Each row of the table is one of 10 crystals of three elements, and the columns give the net spin moment per atom, mean nearest-neighbour distance and degree of spin polarisation near the Fermi level. These numbers were not measured but calculated, with PBEsol in GPAW.

| crystal | structure | net moment per atom (μB) | mean nearest-neighbour distance (Å) | degree of spin polarisation (%) |
|---|---|---|---|---|
| MnFe2Pd3 | Pmmm | 1.768 | 2.6274 | 54 |
| GaFe2Au | Heusler | 1.150 | 2.6030 | 57 |
| Mn2CdSi | P4/mmm | 1.115 | 2.5160 | 39 |
| LaMnAu2 | P4/mmm | 1.028 | 2.8797 | 23 |
| Fe3ReN | Pm-3m | 0.898 | 2.0264 | 48 |
| ZnCrTe2 | R-3m | 0.845 | 2.7771 | 7 |
| Fe2ReSi | Heusler | 0.652 | 2.4805 | 64 |
| FeCoB2 | Pmc2_1 | 0.255 | 1.9530 | 64 |
| TiBO3 | R-3c | 0.200 | 1.5180 | 100 |
| MnMoB8 | P2/m | 0.061 | 1.8193 | 21 |

Among these crystals, the mean nearest-neighbour distance is largest for LaMnAu2, where it reaches 2.8797 Å. It is smallest for TiBO3, at 1.5180 Å. Comparing any two crystals in the table, the one with the larger net spin moment per atom will usually have the larger mean nearest-neighbour distance too. This is a general pattern rather than a rule without exceptions. Mn2CdSi does not follow this pattern. Its net spin moment per atom of 1.115 μB is larger than the 0.845 μB of ZnCrTe2, yet its mean nearest-neighbour distance, 2.5160 Å, is smaller than that of ZnCrTe2 (2.7771 Å). Likewise, MnFe2Pd3 and LaMnAu2 do not fit the tendency. The net spin moment per atom of MnFe2Pd3 (1.768 μB) is larger than that of LaMnAu2 (1.028 μB), while the mean nearest-neighbour distance of MnFe2Pd3 (2.6274 Å) is smaller than the mean nearest-neighbour distance of LaMnAu2 (2.8797 Å).